This section reports calculated values of the density, formation energy and mean nearest-neighbour distance for 16 crystals that contain tellurium. All calculations were carried out in UPET at the PET-OMat-S level.

| crystal | density (g/cm³) | formation energy (eV/atom) | mean nearest-neighbour distance (Å) |
|---|---|---|---|
| Sc2Ge2Te4Se (Cm) | 5.319 | -0.7369 | 2.78 |
| Zn3Cd2TeS4 (Imm2) | 4.644 | -0.6509 | 2.45 |
| Cd5TeS4 (I-4m2) | 4.849 | -0.5904 | 2.61 |
| Cd3TeSe2 (P3m1) | 5.389 | -0.5563 | 2.71 |
| Zn2Cd2Te2SeS (Pmm2) | 5.226 | -0.5406 | 2.56 |
| Zn5Hg2TeS6 (R3m) | 5.333 | -0.5222 | 2.42 |
| MgMnTe2 (P3m1) | 4.158 | -0.4896 | 2.77 |
| ZnBeTeSe (R3m) | 4.990 | -0.4771 | 2.43 |
| Zn2Pb2TeSe3 (Fmm2) | 5.784 | -0.4295 | 2.65 |
| MgZnPb6Te8 (P2/m) | 7.440 | -0.4169 | 3.15 |
| CdSn4Te2S3 (R3m) | 5.714 | -0.3534 | 2.91 |
| ZnPbTe2 (P3m1) | 5.831 | -0.3273 | 2.82 |
| GeSn2Te2Se (P2_1/m) | 5.974 | -0.2562 | 2.88 |
| Sb4Te5Se (Cm) | 5.805 | -0.1495 | 2.98 |
| GeSb2Te2Se2 (I-4m2) | 5.794 | -0.0662 | 2.90 |
| AgTe (NiAs type) | 7.660 | -0.0195 | 2.96 |

Of all crystals listed, AgTe shows the highest formation energy (-0.0195 eV/atom). At the other end of the range stands Sc2Ge2Te4Se, with -0.7369 eV/atom. Crystals with a higher density tend to have a higher formation energy as well, although the relation is not strict.

Against this tendency, Sc2Ge2Te4Se has a higher density than MgMnTe2 (5.319 g/cm³ and 4.158 g/cm³) but a lower formation energy (-0.7369 eV/atom and -0.4896 eV/atom). The comparison between Cd3TeSe2 and ZnBeTeSe yields an additional exception, since Cd3TeSe2 combines the higher density (5.389 g/cm³ versus 4.990 g/cm³) with a formation energy that is lower than that of ZnBeTeSe (-0.5563 eV/atom versus -0.4771 eV/atom). The crystals Zn2Pb2TeSe3 and GeSb2Te2Se2 have nearly the same density (5.784 g/cm³ and 5.794 g/cm³) but clearly different values of formation energy (-0.4295 eV/atom and -0.0662 eV/atom).

The results say nothing about whether every crystal listed can be produced. Some of them are known only from calculations.